**Formation energy, minimum optical phonon frequency and density of selected crystals of two elements**

For 10 crystals of two elements I calculated formation energy, minimum optical phonon frequency and density with MACE-MPA-0. The runs were done in MACE 0.3.16, and the results are in the table.

| crystal | structure | formation energy (eV/atom) | min. optical phonon at Γ (cm⁻¹) | density (g/cm³) |
|---|---|---|---|---|
| Cr3Si | Pm-3n | -0.33 | 181.22 | 6.708 |
| Al2Ni | P-3m1 | -0.31 | 148.74 | 4.510 |
| CoMo2 | fluorite | 0.64 | 141.67 | 8.976 |
| Fe2Pd | I4/mmm | 0.01 | 124.61 | 8.986 |
| Fe5Cu3 | I4/mmm | 0.14 | 115.41 | 8.160 |
| Co4B3 | C2/c | -0.28 | 99.15 | 7.681 |
| Cu3Ir | Pmm2 | 0.09 | 87.42 | 12.481 |
| Cu5Sn | R32 | 0.02 | 79.15 | 8.879 |
| CaIr2 | cubic Laves | -0.46 | 53.28 | 12.932 |
| Hf3Nb2 | P3m1 | 0.17 | -102.14 | 11.577 |

Minimum optical phonon frequency ranges from -102.14 cm⁻¹ for Hf3Nb2 to 181.22 cm⁻¹ for Cr3Si. Minimum optical phonon frequency and density run against each other here: a higher minimum optical phonon frequency mostly comes with a lower density. The tendency breaks for CoMo2 and Co4B3. Although the minimum optical phonon frequency of CoMo2 (141.67 cm⁻¹) is higher than that of Co4B3 (99.15 cm⁻¹), the density of CoMo2 (8.976 g/cm³) is higher than that of Co4B3 (7.681 g/cm³). A negative phonon frequency here is the usual way of writing an imaginary one. It indicates that the structure is not stable in this form.